In this example we consider 10 films that contain indium. For each of them the work function and density of states near the Fermi level were calculated at the PBE+D3(BJ) level using GPAW, and the results are collected in the following table. The geometry of each crystal was fixed in advance by a relaxation with PBEsol.

```
crystal,crystal structure,film,work function (eV),DOS within 0.2 eV of the Fermi level (states/eV per atom)
In2Au(111),antifluorite,7.5 Å,3.9,0.43
InBi(10-10),NiAs type,14.4 Å,4.0,0.55
MgIn2Sb(010),Cm,10.3 Å,4.1,0.41
InAuSn(0001),R-3m,7.6 Å,4.2,0.54
Li2InCd(111),–,"8 Å, In at the surface",4.2,0.43
InSb(100),I-4m2,14.5 Å,4.3,0.47
Ga2InSb2As(100),I-4m2,11.0 Å,4.4,0.39
InN(110),–,"8 Å, In at the surface",4.4,0.24
InAu3(100),Pmmn,4.7 Å,4.5,0.31
Ga2In3N5(110),–,"8 Å, Ga at the surface",5.2,0.29
```

Among these crystals, the density of states near the Fermi level is highest for InBi(10-10) and lowest for InN(110), with values of 0.55 states/eV per atom and 0.24 states/eV per atom respectively. The table suggests an inverse connection between density of states near the Fermi level and work function. Crystals with a higher density of states near the Fermi level usually show a smaller work function. The tendency does not hold for every pair. Compare InSb(100) and MgIn2Sb(010): InSb(100) has the higher density of states near the Fermi level (0.47 states/eV per atom against 0.41 states/eV per atom), while its work function is larger (4.3 eV against 4.1 eV). Another exception is found when InAuSn(0001) is compared with In2Au(111). The density of states near the Fermi level of InAuSn(0001) is higher, at 0.54 states/eV per atom compared with 0.43 states/eV per atom for In2Au(111), but its work function of 4.2 eV is larger than the value of 3.9 eV for In2Au(111).